Computed volume per atom, effective electron mass and effective hole mass of selected crystals with the zinc-blende structure

In the table, calculated values of the volume per atom, effective electron mass and effective hole mass are given for 9 crystals with the zinc-blende structure. The calculations were performed with VASP 6.6.1 at the TPSS level.

\begin{tabular}{lrrr}
\hline
crystal & volume per atom (Å³) & electron mass (mₑ) & hole mass (mₑ) \\
\hline
ZnS & 20.017 & 0.179 & 0.38 \\
CdSe & 29.809 & 0.071 & 0.18 \\
BAs & 13.903 & 0.289 & 0.23 \\
AlP & 20.694 & 0.316 & 0.36 \\
GaAs & 23.313 & 0.026 & 0.07 \\
InP & 26.337 & 0.047 & 0.12 \\
AlAs & 23.240 & 0.312 & 0.25 \\
CdS & 26.135 & 0.133 & 0.32 \\
ZnSe & 22.961 & 0.106 & 0.25 \\
\hline
\end{tabular}

- A larger volume per atom is, in most cases, accompanied by a smaller effective electron mass.
- A departure from this tendency is seen for CdSe and GaAs. Although the volume per atom of CdSe (29.809 Å³) is larger than that of GaAs (23.313 Å³), its effective electron mass is larger, at 0.071 mₑ against 0.026 mₑ.
- For AlP relative to BAs, too, the tendency is not observed. With 20.694 Å³ against 13.903 Å³, the volume per atom of AlP is larger, whereas its effective electron mass of 0.316 mₑ is larger than the value of 0.289 mₑ found for BAs.